### Table of minimum direct gaps for crystals of space group P-43m

For 16 crystals of space group P-43m, the minimum direct gaps were calculated with HSEsol using VASP 6.6.1. The results are given in the table below. The geometries used here were taken from earlier relaxations with PBEsol. The values of mean atomic mass were taken from the formulas and were not part of the computed results.

```
crystal,minimum direct gap (eV),mean atomic mass (u)
Mg4TiN4,4.0,22.3
Be4SeS3,3.4,26.4
Mg4ZrN4,4.0,27.2
Al4AsP3,1.9,34.5
Ge3C5,2.4,34.7
Mg4HfN4,3.9,36.9
Zr3TiO8,5.1,37.5
Al3InP4,2.3,40.0
Si5Ge3,1.0,44.8
NbCu3S4,3.2,51.5
Ti3SiGe4,0.3,57.8
GaIn3P4,1.6,67.3
Al4Sb3As,1.6,68.5
NbCu3Se4,2.7,74.9
Cd3HgSe4,1.0,106.7
GaIn3Sb4,0.4,112.7
```

- The minimum direct gap was largest for Zr3TiO8 (5.1 eV) and smallest for Ti3SiGe4 (0.3 eV).
- On the whole, the minimum direct gap and the mean atomic mass moved in opposite directions: crystals whose minimum direct gap was larger mostly had a lower mean atomic mass.
- An exception was NbCu3Se4, whose minimum direct gap of 2.7 eV exceeded the 1.0 eV of Si5Ge3, while its mean atomic mass of 74.9 u was higher than the 44.8 u of Si5Ge3.
- Zr3TiO8 and Be4SeS3 were also an exception: Zr3TiO8 had the larger minimum direct gap (5.1 eV against 3.4 eV), yet its mean atomic mass was higher than that of Be4SeS3 (37.5 u against 26.4 u).